Computed band gaps, crystals that contain oxygen

The data set covers 12 crystals that contain oxygen. Their band gaps are computed values, from rSCAN calculations run in VASP. Before these calculations, all geometries had been optimised using PBEsol. Mean atomic masses are included for reference and are derived from the formulae, not from the calculations.

```
crystal             mean atomic mass (u)  band gap (eV)
V2O3 (R-3c)                        29.98           0.00
Ca2ZrTiO6 (P4/mmm)                 31.52           2.86
Zr2SiGeO8 (Pmmm)                   34.26           1.95
V2GaAgO6 (P4/mmm)                  37.55           0.00
Na4Br2O (I4/mmm)                   38.25           2.58
ZrNb3O8 (Pmm2)                     41.49           0.00
HfSiGeO6 (P2)                      41.69           4.87
Sr2MoO4 (I4/mmm)                   47.88           0.00
SnO2 (P4_2/nmc)                    50.24           1.49
W2MoO9 (Cmmm)                      50.64           0.55
La3ReO8 (Cmcm)                     60.91           2.03
ZrTiPb2O6 (Imm2)                   64.95           2.70
```

For ZrNb3O8 and HfSiGeO6, the mean atomic mass is much the same, 41.49 u as against 41.69 u. The band gap is not: 0.00 eV for ZrNb3O8 and 4.87 eV for HfSiGeO6. Sorting by mean atomic mass does not bring the values of band gap into any recognisable order.